### Crystals that contain zinc: calculated volume per atom, band gap and minimum optical phonon frequency

For this exercise we take 9 crystals that contain zinc and tabulate their volume per atom, band gap and minimum optical phonon frequency, values that were calculated with PBE+D3(BJ) using SIESTA.

```
crystal    structure  volume per atom (Å³)  band gap (eV)  min. optical phonon at Γ (cm⁻¹)
CaZn3O4        P-43m                13.205          1.636                              110
ZnSnN2          R-3m                11.453          0.529                               97
ZnAl2SnO6      P-3m1                11.178          0.000                               69
MgZn6CdS8      P-42m                20.828          2.233                               63
ZnS           P6_3mc                19.834          2.412                               58
ZnSn3O4         Pmm2                17.610          0.683                               57
Zn3HgS4        P-4m2                21.338          1.336                               35
ZnCdO2        Pmc2_1                14.194          0.192                               29
Ba3ZnP2S      P4/mmm                32.614          0.433                               24
```

The minimum optical phonon frequency is highest for CaZn3O4, at 110 cm⁻¹, and lowest for Ba3ZnP2S, at 24 cm⁻¹. The volume per atom and the minimum optical phonon frequency tend to move in opposite directions: where the volume per atom is larger, the minimum optical phonon frequency is usually lower. MgZn6CdS8 and ZnCdO2 go against this tendency. MgZn6CdS8 has the larger volume per atom (20.828 Å³ against 14.194 Å³), yet its minimum optical phonon frequency is higher: 63 cm⁻¹ against 29 cm⁻¹. Taking the 4 crystals that contain sulfur as one group, we find a mean minimum optical phonon frequency of 45 cm⁻¹, and for all other crystals 72 cm⁻¹. We expect the band gaps from PBE+D3(BJ) to be somewhat smaller than measured ones, as is usually the case.